## Minimum optical phonon frequency, volume per atom, transverse speed of sound and bulk modulus for a set of crystals that contain cerium

This table holds 12 crystals that contain cerium. The minimum optical phonon frequency, volume per atom, transverse speed of sound and bulk modulus shown for each were calculated with SevenNet-0 in SevenNet 0.13.0.

| crystal | structure | min. optical phonon at Γ (cm⁻¹) | volume per atom (Å³) | transverse speed of sound (km/s) | bulk modulus (GPa) |
|---|---|---|---|---|---|
| CeGeO4 | I4_1/a | 117.31 | 12.42 | 2.90 | 144.2 |
| CeSnO4 | C2/c | 103.03 | 13.38 | 3.01 | 138.3 |
| Ce2YO3 | P-3m1 | 97.33 | 15.04 | 2.81 | 167.0 |
| Ce2GdO3 | P-3m1 | 89.53 | 15.14 | 2.58 | 166.3 |
| LaCe2O3 | P-3m1 | 85.89 | 16.09 | 2.59 | 135.5 |
| Ce2InO2 | I4/mmm | 83.38 | 21.12 | 2.33 | 72.6 |
| Ce2TeS2 | P-3m1 | 66.66 | 28.93 | 1.90 | 49.1 |
| Ce2ZrS6 | P-3m1 | 57.33 | 22.64 | 2.06 | 79.8 |
| Ce2AsO2 | I4/mmm | 57.11 | 18.84 | 2.13 | 82.4 |
| LaCeCd3Pb3 | P-4m2 | 37.87 | 28.12 | 1.34 | 52.4 |
| Ba2CeRuO6 | Fm-3m | 37.48 | 15.43 | 2.75 | 126.5 |
| CeNiAs | P6_3/mmc | 16.02 | 19.36 | 1.85 | 103.8 |

The highest minimum optical phonon frequency in the table belongs to CeGeO4 (117.31 cm⁻¹), the lowest to CeNiAs (16.02 cm⁻¹). I see a tendency for minimum optical phonon frequency and transverse speed of sound to go up together, with some exceptions. There are exceptions, such as Ce2TeS2 and Ba2CeRuO6: Ce2TeS2 has the higher minimum optical phonon frequency (66.66 cm⁻¹ against 37.48 cm⁻¹), yet its transverse speed of sound is lower (1.90 km/s against 2.75 km/s). A similar minimum optical phonon frequency does not guarantee a similar transverse speed of sound. For LaCeCd3Pb3 I get 37.87 cm⁻¹ and 1.34 km/s, for Ba2CeRuO6 37.48 cm⁻¹ and 2.75 km/s.